Net spin moment per atom and density of states near the Fermi level of crystals that contain samarium

For 10 crystals that contain samarium, I calculated net spin moment per atom and density of states near the Fermi level with PBEsol in FLEUR MaX-R8.1, and the table collects them.

| crystal | net moment per atom (μB) | DOS within 0.2 eV of the Fermi level (states/eV per atom) |
|---|---|---|
| LaSm (P4/mmm) | 3.214 | 4.6 |
| KSmO2 (P6_3/mmc) | 1.238 | 1.5 |
| SmCd (CsCl type) | 2.977 | 4.4 |
| SmRu3Si2 (P6/mmm) | 0.815 | 2.2 |
| SmPTe (P4/nmm) | 1.755 | 3.5 |
| LiSmO2 (P6_3/mmc) | 1.250 | 1.4 |
| SmIn5Rh (P4/mmm) | 0.827 | 1.7 |
| SmAgO2 (P6_3/mmc) | 1.250 | 1.3 |
| SmSbTe (P4/nmm) | 1.781 | 3.1 |
| Sm2TeS2 (P-3m1) | 2.002 | 3.1 |

- Of all entries, LaSm shows the highest density of states near the Fermi level, 4.6 states/eV per atom, and SmAgO2 the lowest, 1.3 states/eV per atom.
- Mostly, the crystals with a larger net spin moment per atom also show a higher density of states near the Fermi level.
- Against the tendency, SmAgO2 and SmRu3Si2 stand the other way round in density of states near the Fermi level: SmAgO2 has the larger net spin moment per atom (1.250 μB vs. 0.815 μB), but a density of states near the Fermi level of 1.3 states/eV per atom, which is lower than 2.2 states/eV per atom.
- Mean density of states near the Fermi level: 1.4 states/eV per atom for the 3 crystals that contain oxygen, 3.2 states/eV per atom for all the others.